### Overview of the calculated ionisation energy, surface energy relative to the bulk and H2 and minimum direct gap of films that contain germanium

The table reports ionisation energy, surface energy relative to the bulk and H2 and minimum direct gap for 8 films that contain germanium. These values were not measured but calculated, with PBE in VASP.

```
crystal,crystal structure,film,ionisation energy (eV),surface energy against bulk and H2 (J/m²),minimum direct gap (eV)
Si2Ge(001),C2/m,"4.5 Å, H-capped",5.054,0.302,1.9
SiGe4(100),C2/m,"5.8 Å, H-capped",5.006,0.369,1.7
GeSn(110),zinc blende,"4.3 Å, H-capped",4.945,0.405,1.6
SiGe2Sn(110),I-42d,"6.3 Å, H-capped",4.722,0.313,1.5
Si3GeSn2(100),Imm2,"4.2 Å, H-capped",4.835,0.229,1.3
SiGe(11-20),P-3m1,"9.9 Å, H-capped",4.592,0.208,1.3
Si4GeSn(010),Imm2,"8.1 Å, H-capped",4.513,0.176,0.9
Si2Ge3Sn(010),Imm2,"12.3 Å, H-capped",4.230,0.226,0.7
```

Crystals with a higher ionisation energy tend to have a larger minimum direct gap as well. The tendency does not hold for Si3GeSn2(100) and SiGe2Sn(110). With an ionisation energy of 4.835 eV, Si3GeSn2(100) exceeds SiGe2Sn(110) (4.722 eV), but its minimum direct gap, 1.3 eV, is smaller than that of SiGe2Sn(110), 1.5 eV. The largest minimum direct gap in the table is found for Si2Ge(001) (1.9 eV), and the smallest minimum direct gap for Si2Ge3Sn(010) (0.7 eV). When the table is divided into the 5 crystals that contain tin and the others, mean minimum direct gaps of 1.2 eV and 1.6 eV are found, respectively.